Calculated minimum optical phonon frequency, density and maximum zone-centre phonon frequency without LO shift of crystals of space group P-6m2

This table gives 6 crystals of space group P-6m2 and their minimum optical phonon frequency, density and maximum zone-centre phonon frequency without LO shift. All values come from MACE-MPA-0 calculations run in MACE.

| crystal | min. optical phonon at Γ (cm⁻¹) | density (g/cm³) | max. phonon at Γ, no LO shift (cm⁻¹) |
|---|---|---|---|
| SrAg4CS | −141 | 6.192 | 385 |
| Ba2Sn2Te3Se3 | −46 | 5.618 | 173 |
| In2CuGeO6 | 68 | 6.330 | 689 |
| Ca2SeS | 94 | 2.592 | 203 |
| Ti4SiGe | 114 | 5.207 | 337 |
| Li2GaInO4 | −164 | 4.312 | 852 |

The density ranges from 2.592 g/cm³ for Ca2SeS to 6.330 g/cm³ for In2CuGeO6. No clear link between the maximum zone-centre phonon frequency without LO shift and the density appears in these data.

The phonon frequencies are given in the table. Any negative entry is an imaginary frequency. Such a frequency indicates that the structure is not stable in this form.